The table lists the lattice parameter c, maximum zone-centre phonon frequency without LO shift and minimum optical phonon frequency of 12 crystals of space group C222 that contain tungsten. All values were calculated with MACE-MPA-0 in MACE.

```
crystal     c (Å)  max. phonon at Γ, no LO shift (cm⁻¹)  min. optical phonon at Γ (cm⁻¹)
Cr2WSi6    6.3677                                427.62                           158.02
WMo2Si6    6.5289                                427.11                           138.77
Ta2WSi6    6.5966                                412.05                           130.13
NbW2Si6    6.5928                                425.17                           128.62
W2MoSi6    6.5400                                430.40                           126.69
Ti2WGe6    6.7641                                289.08                            99.25
Zr2WMoSi8  4.8650                                370.97                            77.85
Ti2Al4W3   6.8491                                316.65                           −61.66
NbAl6W2    6.8719                                325.99                           −66.62
Al4Ni2W3   6.6718                                362.18                           −83.26
Al4Pt2W3   6.8407                                325.99                           −83.33
Al4Cu2W3   6.6919                                353.19                           −99.06
```

Crystals with a higher maximum zone-centre phonon frequency without LO shift tend to have a smaller lattice parameter c. W2MoSi6 runs against this tendency when compared with Zr2WMoSi8. Its maximum zone-centre phonon frequency without LO shift is higher, with 430.40 cm⁻¹ as opposed to 370.97 cm⁻¹. Its lattice parameter c, however, is larger, with 6.5400 Å as opposed to 4.8650 Å.

NbAl6W2 likewise breaks the pattern relative to Ti2WGe6. It has the higher maximum zone-centre phonon frequency without LO shift of the two, 325.99 cm⁻¹ compared with 289.08 cm⁻¹. Its lattice parameter c is nonetheless larger, 6.8719 Å compared with 6.7641 Å. Across the table, the lattice parameter c is largest for NbAl6W2 and smallest for Zr2WMoSi8. The two values are 6.8719 Å and 4.8650 Å. A negative value in the phonon table marks an imaginary frequency. Its presence means that this form of the structure is not stable.